What follows are calculated formation energy and maximum atomic spin moment for 8 crystals that contain boron. I did the calculations in VASP 6.6.1 at the PBE level. I added the mean atomic mass for comparison, but it comes straight from the formula rather than from the calculations.

```
crystal	formation energy (eV/atom)	max. spin moment of an atom (μB)	mean atomic mass (u)
FeBC (P-6m2)	0.15	2.65	26.2
Ti3Cr2Fe2B3 (R-3m)	0.12	2.37	39.2
VIr3B4 (P6_3/m)	-0.28	1.46	83.9
Fe2Rh3B2C2 (P6_3/mmc)	0.01	0.37	51.8
NiSi9BC9 (P3m1)	0.02	0.14	21.5
Hf2Ni21B6 (Fm-3m)	-0.39	0.00	57.0
NbNiB2 (Pnma)	-0.62	0.00	43.3
ScV2Ru5B2 (Cmmm)	-0.47	0.00	67.4
```

I see a general trend: a higher formation energy usually comes with a larger maximum atomic spin moment. I'd point out NiSi9BC9 and VIr3B4 as a counterexample. NiSi9BC9 has a formation energy of 0.02 eV/atom and VIr3B4 one of -0.28 eV/atom, while their maximum atomic spin moments are 0.14 μB and 1.46 μB, so the maximum atomic spin moment of NiSi9BC9 is smaller. Split by whether they contain iron, the crystals give mean maximum atomic spin moments of 1.80 μB (those 3) and 0.32 μB (the rest).